## Fermi velocity, Debye temperature and Young's modulus of crystals of three elements

Listed below are 8 crystals of three elements together with their Fermi velocity, Debye temperature and Young's modulus. These quantities were computed at the PBE level, and VASP was used for all calculations.

\begin{tabular}{lrrrr}
\hline
crystal & structure & mean Fermi velocity (×10⁵ m/s) & elastic Debye temperature (K) & Young's modulus (GPa) \\
\hline
LiRu2W & Heusler & 3.876 & 380.5 & 234.8 \\
NiAg2Pd & Pmmm & 3.121 & 257.6 & 102.2 \\
Zn2RhRu & Heusler & 3.253 & 343.3 & 163.9 \\
Sc2AgAu & Heusler & 3.974 & 247.6 & 88.8 \\
NaScPd2 & P4/mmm & 5.538 & 236.6 & 57.4 \\
MnPtSi & half-Heusler & 5.040 & 232.3 & 80.8 \\
AlWN2 & P3m1 & 2.367 & 510.0 & 272.0 \\
Ta2OsMo & Heusler & 5.212 & 372.9 & 343.3 \\
\hline
\end{tabular}

The lowest Young's modulus is obtained for NaScPd2, with 57.4 GPa, and the highest for Ta2OsMo, with 343.3 GPa. A higher Debye temperature is generally accompanied by a higher Young's modulus, although the trend is not strict. This tendency does not hold for LiRu2W and Ta2OsMo. Although LiRu2W has the higher Debye temperature of the two (380.5 K against 372.9 K), its Young's modulus, 234.8 GPa, is lower than that of Ta2OsMo, 343.3 GPa.